This entry covers 10 crystals that contain cobalt. Their degree of spin polarisation near the Fermi level and maximum atomic spin moment come from r2SCAN calculations run in the unnamed plane-wave code. Before these calculations, all structures had been relaxed with PBEsol. Keep in mind that the mean atomic mass comes straight from the formula, not from the calculations.

```
crystal,structure,degree of spin polarisation (%),max. spin moment of an atom (μB),mean atomic mass (u)
Mn2ZnCoGe2,P-6m2,19,3.348,63
La2Co2Se2O3,I4/mmm,96,2.398,67
Co2Cu4Pt,R3m,52,2.034,81
CoAg,R-3m,52,2.019,83
Co3Ru4,R-3m,12,1.932,83
CoCu,WC type,47,1.918,61
ZrHfCo4Ni4,Cmmm,51,1.836,74
Co2CuAg3Sn2,Amm2,30,1.678,93
VAlCo2,Heusler,98,1.101,49
MgCoPb2O4,P4/mmm,18,0.440,70
```

In this table, the maximum atomic spin moment and the degree of spin polarisation near the Fermi level show no clear relation. Of all the crystals listed, Mn2ZnCoGe2 comes out with the largest maximum atomic spin moment (3.348 μB), while MgCoPb2O4 has the smallest (0.440 μB).